Crystals of space group I4/mmm: net spin moment per atom and mean nearest-neighbour distance

Calculations with r2SCAN in VASP gave net spin moment per atom and mean nearest-neighbour distance for 9 crystals of space group I4/mmm, as tabulated below.

```
crystal      net moment per atom (μB)  mean nearest-neighbour distance (Å)
BaCo2As2                        0.248                                 2.53
VCu8                            0.314                                 2.51
Ba3Ru2O7                        0.358                                 2.20
Ba2GaFeO4F2                     0.500                                 2.16
Sr3Ru2O7                        0.339                                 2.12
K2NiO2                          0.400                                 2.10
Sr3Mn2O7                        0.504                                 2.07
Ca3Ru2O7                        0.339                                 2.06
Sc2NiO4                         0.268                                 1.89
```

No clear link between mean nearest-neighbour distance and net spin moment per atom appears in these data. Net spin moment per atom is largest for Sr3Mn2O7 (0.504 μB) and smallest for BaCo2As2 (0.248 μB). A similar mean nearest-neighbour distance does not mean a similar net spin moment per atom: Sr3Mn2O7 and Ca3Ru2O7 have 2.07 Å and 2.06 Å, but 0.504 μB and 0.339 μB.